Crystals that contain hafnium, Poisson's ratio and mean nearest-neighbour distance

Calculated values, PBE+D3(BJ) in the unnamed plane-wave code: Poisson's ratio and mean nearest-neighbour distance for 11 crystals that contain hafnium, one row per crystal.

| crystal | Poisson's ratio | mean nearest-neighbour distance (Å) |
|---|---|---|
| Hf3Se5S (P31m) | 0.20 | 2.610 |
| ZrHf3Se8 (P-3m1) | 0.20 | 2.671 |
| ZrHf2Se5S (Cm) | 0.21 | 2.626 |
| ZrHf2TeSeS4 (Cm) | 0.21 | 2.586 |
| Zr2HfSe5S (Cm) | 0.21 | 2.630 |
| ZrHf2Se2S4 (C2/m) | 0.21 | 2.567 |
| ZrHfSi2O8 (C2/m) | 0.24 | 1.788 |
| Hf3SnSe2S6 (C2/m) | 0.24 | 2.570 |
| HfSnSeS3 (C2/m) | 0.25 | 2.572 |
| HfPtS4 (C2/m) | 0.27 | 2.444 |
| HfTaSi2O8 (C2/m) | 0.29 | 1.780 |

I get the smallest mean nearest-neighbour distance for HfTaSi2O8 (1.780 Å) and the largest mean nearest-neighbour distance for ZrHf3Se8 (2.671 Å). The mean nearest-neighbour distance and the Poisson's ratio tend to move in opposite directions in this table, although a few rows break the pattern.

I note Zr2HfSe5S as an exception. Against Hf3Se5S, it has the larger mean nearest-neighbour distance (2.630 Å against 2.610 Å), while its Poisson's ratio is higher (0.21 against 0.20). Similar mean nearest-neighbour distance, different Poisson's ratio: ZrHfSi2O8 has 1.788 Å and 0.24, HfTaSi2O8 has 1.780 Å and 0.29.